Below are work function and density of states near the Fermi level for 15 films with (100) faces that contain tungsten. Every value comes from PBEsol calculations done in Quantum ESPRESSO.

```
crystal              crystal structure                     film  work function (eV)  DOS within 0.2 eV of the Fermi level (states/eV per atom)
NbWMo(100)                        Fmm2                    4.8 Å                4.04                                                      1.411
NbWMoSi6(100)                     Fmm2                    4.6 Å                4.27                                                      0.671
WMo(100)                          Cmmm                   11.0 Å                4.12                                                      0.872
Nb3Pt2W3Si6Ge4(100)                  –  12 Å, Pt at the surface                4.86                                                      0.492
W4Mo(100)                         C2/m                   12.9 Å                4.44                                                      0.724
CoW2B2(100)                       Immm                    4.7 Å                4.69                                                      0.827
TiWSi2(100)                     Pmn2_1                    6.0 Å                4.54                                                      0.686
CuW(100)                        P4/nmm                    7.9 Å                4.12                                                      0.873
TaW(100)                             –  10 Å, Ta at the surface                4.11                                                      1.235
Rh2Ir3W5(100)                        –  11 Å, Rh at the surface                4.94                                                      0.750
CrWP4(100)                           –    7 Å, W at the surface                4.63                                                      0.552
WSnO4(100)                        Cmmm                    6.8 Å                5.15                                                      0.237
Ni2Ir3W5(100)                        –  11 Å, Ni at the surface                4.76                                                      0.780
NbW(100)                          Cmmm                   11.2 Å                3.99                                                      1.177
Ta2NbW3(100)                         –  10 Å, Nb at the surface                4.00                                                      1.297
```

On the whole, work function and density of states near the Fermi level move in opposite directions. Where the work function is larger, the density of states near the Fermi level is mostly lower. Compared with NbWMoSi6(100), CoW2B2(100) has a larger work function, 4.69 eV against 4.27 eV, and nevertheless a higher density of states near the Fermi level, 0.827 states/eV per atom against 0.671 states/eV per atom. Range of work function: from 3.99 eV for NbW(100) up to 5.15 eV for WSnO4(100).